**Maximum zone-centre phonon frequency without LO shift and volume per atom of crystals of space group Cmc2_1: calculated values**

Listed below are 6 crystals of space group Cmc2_1 with their maximum zone-centre phonon frequency without LO shift and volume per atom. These are calculated values, obtained with PET-MAD-S 1.6+D3(BJ) in UPET.

| crystal | max. phonon at Γ, no LO shift (cm⁻¹) | volume per atom (Å³) |
|---|---|---|
| Si2N2O | 1061.1 | 11.8 |
| GaInO3 | 723.6 | 12.3 |
| GaInS3 | 385.1 | 22.1 |
| AlGa2As3 | 356.9 | 22.5 |
| GaInTe3 | 228.4 | 31.8 |
| In2Te5 | 202.3 | 34.6 |

Without exception, arranging the crystals by increasing volume per atom arranges them by decreasing maximum zone-centre phonon frequency without LO shift.